Calculations with LDA in FLEUR MaX-R8.1 gave the band gaps shown here. The set covers 8 crystals that contain aluminium. Geometry relaxation was done separately, using PBE. The mean atomic mass was not computed in these runs. It is set by the composition.

| crystal | band gap (eV) | mean atomic mass (u) |
|---|---|---|
| Hf8Al2C3N3 (P3m1) | 0.0 | 97.50 |
| Al4Ni (I4/m) | 0.0 | 33.32 |
| AlCu2Pt (Cmmm) | 0.0 | 87.29 |
| TaNbAl2Fe4 (R-3m) | 0.2 | 68.90 |
| Sc3Al2N5 (C2/m) | 0.6 | 25.89 |
| YAl3N4 (Pm-3m) | 1.2 | 28.23 |
| AlGa2InO6 (Cm) | 2.0 | 37.72 |
| AlN (rock salt) | 4.2 | 20.49 |

A larger band gap usually goes with a lower mean atomic mass in this table. Not all pairs follow the trend. TaNbAl2Fe4 has a larger band gap than Al4Ni (0.2 eV vs. 0.0 eV). Its mean atomic mass is higher, though: 68.90 u vs. 33.32 u. One more exception concerns AlGa2InO6 and Sc3Al2N5. The band gap is 2.0 eV for AlGa2InO6 and 0.6 eV for Sc3Al2N5, so it is larger for AlGa2InO6. The mean atomic mass is 37.72 u for AlGa2InO6 and 25.89 u for Sc3Al2N5. So AlGa2InO6 has the higher mean atomic mass here as well.